Calculated substitution energy, distance to the site's neighbours and change in volume per atom of aluminium-doped crystals

This table lists the substitution energy, distance to the site's neighbours and change in volume per atom of 8 aluminium-doped crystals. All values were calculated with r2SCAN in the unnamed code.

| crystal | crystal structure | defect | substitution energy (eV) | mean distance to neighbours (Å) | change in volume (%) |
|---|---|---|---|---|---|
| Ca5Si3 | I4/mcm | Al-doped, cell of 32 atoms | 1.011 | 3.3344 | 1.29 |
| GaIn | CsCl type | Al-doped, cell of 32 atoms | 0.293 | 3.0589 | -0.28 |
| W | bcc | Al-doped, cell of 32 atoms | -0.062 | 2.7670 | -0.30 |
| Si2Ge2Sn | R3m | Al-doped, cell of 30 atoms | -0.184 | 2.5434 | 0.49 |
| ZnHgSn2Sb4 | I-4 | Al-doped, cell of 32 atoms | -0.221 | 2.6928 | -1.59 |
| Rb4Ni3Pd3S8 | C2 | Al-doped, cell of 36 atoms | -0.273 | 2.2918 | 1.17 |
| Si9Sn | R3m | Al-doped, cell of 40 atoms | -0.292 | 2.4177 | -1.11 |
| WSi2 | P6_222 | Al-doped, cell of 27 atoms | -0.454 | 2.6355 | 0.61 |

There is a trend here. As the distance to the site's neighbours goes up, the substitution energy tends to go up too. Expect some exceptions. Here is a case that breaks the rule. Al-doped WSi2 has a distance to the site's neighbours of 2.6355 Å, Al-doped Rb4Ni3Pd3S8 one of 2.2918 Å. So the distance to the site's neighbours is larger for Al-doped WSi2. Its substitution energy is -0.454 eV, though, and that is lower than -0.273 eV for Al-doped Rb4Ni3Pd3S8. For Al-doped Ca5Si3 the distance to the site's neighbours is 3.3344 Å. No crystal in the table goes above that. For Al-doped Rb4Ni3Pd3S8 it is 2.2918 Å, and none goes below.

Each defect is neutral. The energy counts atoms as taken from or given to the pure elements.